## Ionisation energy, surface energy and band gap of films that contain aluminium

Here we collect 11 films that contain aluminium together with their ionisation energy, surface energy and band gap. Every value was calculated with r2SCAN+D4, using the unnamed plane-wave code.

\begin{tabular}{lrrrrr}
\hline
crystal & crystal structure & film & ionisation energy (eV) & surface energy (J/m²) & band gap (eV) \\
\hline
Al2BN3(100) & Cmc2\_1 & 13.4 Å & 5.01 & 3.125 & 3.337 \\
AlN(11-20) & wurtzite & 9.4 Å & 6.01 & 2.723 & 3.605 \\
Li3Al2GaO6(010) & C2/m & 4.3 Å & 5.64 & 2.541 & 3.074 \\
Al2Ga2SiO8(001) & C2/m & 14.9 Å & 6.84 & 1.933 & 2.422 \\
LaAlO3(11-20) & R-3c & 5.4 Å & 5.93 & 1.539 & 4.157 \\
Sr3Al2O6(101) & I4/mmm & 7.4 Å & 4.75 & 1.150 & 2.966 \\
AlP(10-10) & wurtzite & 10.0 Å & 5.92 & 1.028 & 2.172 \\
GaAlP2(11-20) & P3m1 & 11.7 Å & 5.80 & 1.007 & 1.852 \\
AlGaAsP(010) & Cm & 17.7 Å & 5.55 & 1.005 & 1.320 \\
AlGaIn2P4(010) & Cm & 10.0 Å & 5.58 & 0.927 & 1.378 \\
GaAlAs2(11-20) & P3m1 & 8.0 Å & 5.61 & 0.818 & 1.809 \\
\hline
\end{tabular}

In most of the table, the surface energy grows with the band gap, so that a larger band gap tends to come with a higher surface energy. LaAlO3(11-20) and Al2BN3(100) go against this. Although LaAlO3(11-20) has the larger band gap of the two (4.157 eV and 3.337 eV), its surface energy of 1.539 J/m² is lower than the 3.125 J/m² of Al2BN3(100).